### Crystals that contain niobium: transverse speed of sound and longitudinal speed of sound

This table gathers calculated transverse speed of sound and longitudinal speed of sound for 7 crystals that contain niobium. The calculations were done in SevenNet with SevenNet-0.

```
crystal      structure  transverse speed of sound (km/s)  longitudinal speed of sound (km/s)
Ta3Nb3As2P4       Pmm2                             2.599                                5.28
NbVSn2O8          Immm                             3.235                                6.61
ZrHfNb2O8         C222                             2.174                                5.73
Lu2NbVO8           I-4                             2.212                                5.14
Zr2HfNbO8           Cm                             2.246                                5.82
Zr2Nb3N5          C2/m                             3.245                                7.09
NbCo2Pt         P4/mmm                             2.053                                4.63
```

The longitudinal speed of sound spans from 4.63 km/s for NbCo2Pt to 7.09 km/s for Zr2Nb3N5. The longitudinal speed of sound and the transverse speed of sound mostly rise together here. The tendency does not hold everywhere. Compare ZrHfNb2O8 and Ta3Nb3As2P4: the longitudinal speed of sound is 5.73 km/s for ZrHfNb2O8 and 5.28 km/s for Ta3Nb3As2P4, while the transverse speed of sound is 2.174 km/s for ZrHfNb2O8 and 2.599 km/s for Ta3Nb3As2P4, so the transverse speed of sound of ZrHfNb2O8 is lower.